### Overview of the density and volume per atom of crystals that contain sulfur

The table below lists the density and volume per atom of 18 crystals that contain sulfur, which I calculated with PBE in GPAW. The mean atomic mass follows from the formula alone and is not a result of the calculations.

| crystal | structure | density (g/cm³) | mean atomic mass (u) | volume per atom (Å³) |
|---|---|---|---|---|
| HfSiGeS6 | P2 | 2.65 | 52.40 | 32.854 |
| Na2LiSc3S6 | P2/m | 2.83 | 31.68 | 18.581 |
| SiGeSn2S8 | C2 | 3.06 | 49.55 | 26.910 |
| LiTi4CuS8 | F-43m | 3.35 | 37.03 | 18.345 |
| MgZn5TeS5 | P3m1 | 4.01 | 53.26 | 22.067 |
| Cu2SnS3 | Cc | 4.57 | 57.00 | 20.694 |
| MgSnTeS | P4/mmm | 4.83 | 75.67 | 25.992 |
| Zn5HgTeS5 | P3m1 | 5.02 | 67.95 | 22.485 |
| CuAg2TeS3I | Cm | 5.14 | 78.75 | 25.422 |
| ZnCd3Te2SeS | Cm | 5.33 | 96.11 | 29.949 |
| GeSb2Te2S2 | I-4m2 | 5.58 | 90.78 | 27.016 |
| Cu2S | F-43m | 5.90 | 53.05 | 14.922 |
| ZnHgTeS | P3m1 | 6.30 | 106.41 | 28.068 |
| PdS | P4_2/m | 6.48 | 69.24 | 17.732 |
| ZnPbS2 | I4/mcm | 6.53 | 84.17 | 21.422 |
| Hg2TeS | P-4m2 | 7.34 | 140.21 | 31.736 |
| AgAu3S2 | C2/m | 9.09 | 127.15 | 23.216 |
| PtS | P4_2/m | 10.76 | 113.57 | 17.535 |

- Of the crystals in the table, PtS has the highest density (10.76 g/cm³) and HfSiGeS6 the lowest (2.65 g/cm³).
- Crystals with a higher density tend to have a higher mean atomic mass as well, although the trend is not without exceptions.
- This does not hold for Cu2S and MgSnTeS. Although the density of Cu2S is higher (5.90 g/cm³ compared with 4.83 g/cm³), its mean atomic mass of 53.05 u is lower than the 75.67 u of MgSnTeS.
- Although the atoms of MgSnTeS are heavier on average, it is the less dense of the two because they take up more room: 25.992 Å³ per atom against 14.922 Å³ for Cu2S.
- Separating the 3 crystals that contain germanium from the rest gives mean densities of 3.76 g/cm³ and 5.83 g/cm³, respectively.